# Change in volume per atom and distance to the site's neighbours for phosphorus-doped crystals

We calculated change in volume per atom and distance to the site's neighbours for 9 phosphorus-doped crystals. The method was PET-OMat-S. The program was UPET. The results are listed below.

| crystal | crystal structure | defect | change in volume (%) | mean distance to neighbours (Å) |
|---|---|---|---|---|
| SiC | P6_3mc | P-doped, −1.6% biaxial strain in the (0001) plane, cell of 32 atoms | 1.594 | 2.11 |
| Zn3Cd2Se2S3 | R3m | P-doped, cell of 30 atoms | 0.738 | 2.34 |
| ZnCdSe2 | P6_3mc | P-doped, −1.5% biaxial strain in the (0001) plane, cell of 32 atoms | −0.455 | 2.35 |
| SiGe | P3m1 | P-doped, cell of 32 atoms | −0.266 | 2.42 |
| ZrHfN2 | P4/nmm | P-doped, cell of 32 atoms | 3.438 | 2.44 |
| Cd3SeS2 | I-4m2 | P-doped, cell of 30 atoms | −0.449 | 2.50 |
| MgCd2Se3 | P3m1 | P-doped, cell of 24 atoms | −0.683 | 2.51 |
| ZrO2 | I4_1/amd | P-doped, cell of 30 atoms | 2.807 | 2.52 |
| GeSn | P3m1 | P-doped, cell of 24 atoms | −0.273 | 2.60 |

The distance to the site's neighbours ranges from 2.11 Å for P-doped SiC to 2.60 Å for P-doped GeSn. No clear trend links change in volume per atom and distance to the site's neighbours in these data.